A table of heat capacity at 300 K and elastic constant C11 for crystals of space group P6/mmm

This table gathers calculated values of heat capacity at 300 K and elastic constant C11 for 12 crystals of space group P6/mmm. The calculations used PET-OMAD-S and were run in UPET 0.3.1.

```
crystal  isobaric heat capacity at 300 K (J/(K·mol of atoms))  C11 (GPa)
TiB2                                                    14.80        635
HfTi3B8                                                 15.45        588
MgTi3B8                                                 15.09        560
HfAl3B8                                                 16.34        496
MgB2                                                    16.00        443
LuCo3B2                                                 21.11        374
YB2                                                     18.18        329
Ti                                                      23.83        192
SrPd5                                                   24.45        179
BaPd5                                                   24.59        152
CaZn5                                                   24.93        111
SrGa2                                                   25.11         96
```

The heat capacity at 300 K ranges from 14.80 J/(K·mol of atoms) for TiB2 to 25.11 J/(K·mol of atoms) for SrGa2. The elastic constant C11 and the heat capacity at 300 K broadly move in opposite directions: where the elastic constant C11 is higher, the heat capacity at 300 K is mostly lower. Compare HfTi3B8 and MgTi3B8: the elastic constant C11 is higher for HfTi3B8 (588 GPa against 560 GPa), while the heat capacity at 300 K of HfTi3B8 is higher (15.45 J/(K·mol of atoms) against 15.09 J/(K·mol of atoms)). The mean heat capacity at 300 K comes to 16.71 J/(K·mol of atoms) across the 7 crystals that contain boron, and to 24.58 J/(K·mol of atoms) across the others.